The table lists the minimum optical phonon frequency, maximum zone-centre phonon frequency without LO shift and density of 8 crystals of space group Fmm2, as calculated at the SevenNet-0 level with SevenNet.

| crystal | min. optical phonon at Γ (cm⁻¹) | max. phonon at Γ, no LO shift (cm⁻¹) | density (g/cm³) |
|---|---|---|---|
| W3Si4Ge2 | 68 | 310.52 | 10.5 |
| K2Au2I3F3 | -35 | 453.17 | 4.3 |
| Si3SnO8 | -129 | 1160.96 | 2.3 |
| ZnAg2GeSe2S2 | 41 | 309.23 | 5.0 |
| TiTaNbAl9 | 52 | 329.84 | 4.9 |
| Co3NiB2 | -199 | 514.69 | 8.2 |
| V5W3Ge | 64 | 226.12 | 11.3 |
| Co5Ir3 | 73 | 227.96 | 14.8 |

The highest density in the table is found for Co5Ir3 (14.8 g/cm³), and the lowest for Si3SnO8 (2.3 g/cm³). The maximum zone-centre phonon frequency without LO shift and the density are found to change in opposite directions in most cases. Co3NiB2 goes against this: its maximum zone-centre phonon frequency without LO shift is higher than that of TiTaNbAl9 (514.69 cm⁻¹ against 329.84 cm⁻¹), yet its density is higher (8.2 g/cm³ against 4.9 g/cm³). For the tabulated phonon frequencies, a negative sign marks an imaginary value. A structure that shows one or more such values is not stable in its present form.